## Computed ionisation energy, electron affinity and band gap for films with (110) faces

Calculated ionisation energy, electron affinity and band gap (method PBEsol, code GPAW 26.7.0 with local orbitals) are tabulated for 8 films with (110) faces. All calculations start from structures previously relaxed with r2SCAN.

| crystal | crystal structure | film | ionisation energy (eV) | electron affinity (eV) | band gap (eV) |
|---|---|---|---|---|---|
| Ba2YNbO6(110) | Fm-3m | 9.0 Å | 5.4 | 3.137 | 2.21 |
| Ta2O5(110) | C2/c | 9.1 Å | 6.7 | 3.821 | 2.89 |
| SiO2(110) | C222_1 | 4.4 Å | 8.1 | 2.041 | 6.08 |
| MgGeP2(110) | I-42d | 8.2 Å | 5.4 | 4.355 | 1.02 |
| SiGe(110) | zinc blende | 7.8 Å, H-capped | 4.4 | 3.196 | 1.24 |
| BAs(110) | zinc blende | 11.8 Å | 5.0 | 4.860 | 0.18 |
| SnPbTe2(110) | P4/mmm | 9.5 Å | 4.2 | 3.771 | 0.40 |
| CdGeP2(110) | I-42d | 6.1 Å | 5.4 | 4.736 | 0.63 |

The largest band gap belongs to SiO2(110) and the smallest band gap to BAs(110). Where the ionisation energy is higher, the band gap is usually larger too. The trend does not hold for CdGeP2(110) compared with SiGe(110). With an ionisation energy of 5.4 eV against 4.4 eV, CdGeP2(110) still has the smaller band gap, 0.63 eV against 1.24 eV. The 3 crystals that contain oxygen have a mean band gap of 3.73 eV. For the others, the mean is 0.69 eV.